Formation energies of crystals that contain selenium

We calculated the formation energies of 10 crystals that contain selenium with r2SCAN+rVV10, using the unnamed plane-wave code. The results are listed below. The mean atomic mass is not a calculated result. It follows directly from the formula.

| crystal | structure | mean atomic mass (u) | formation energy (eV/atom) |
|---|---|---|---|
| Ag2WSe4 | I-42m | 102 | −0.23 |
| MoSe2 | Pa-3 | 85 | −0.36 |
| GePb3Se4 | R-3m | 126 | −0.38 |
| CdPbSe2 | P4mm | 119 | −0.42 |
| SnSe | Cmcm | 99 | −0.46 |
| VSnSe4 | P-3m1 | 81 | −0.58 |
| TaSnSe4 | P-3m1 | 103 | −0.63 |
| NaAgSe | P4/nmm | 70 | −0.73 |
| Mo2Se3S | P-6m2 | 77 | −0.82 |
| Mg5TeSe3S | Imm2 | 52 | −1.40 |

The mean atomic mass and the formation energy tend to rise together: a higher mean atomic mass usually comes with a higher formation energy. TaSnSe4 and MoSe2 run counter to this tendency. The mean atomic mass of TaSnSe4 (103 u) exceeds that of MoSe2 (85 u), whereas the formation energy of TaSnSe4 (−0.63 eV/atom) is lower than that of MoSe2 (−0.36 eV/atom). GePb3Se4 and Ag2WSe4 also go against the tendency. With 126 u, GePb3Se4 has a higher mean atomic mass than Ag2WSe4 with 102 u. Its formation energy is nevertheless lower: −0.38 eV/atom against −0.23 eV/atom.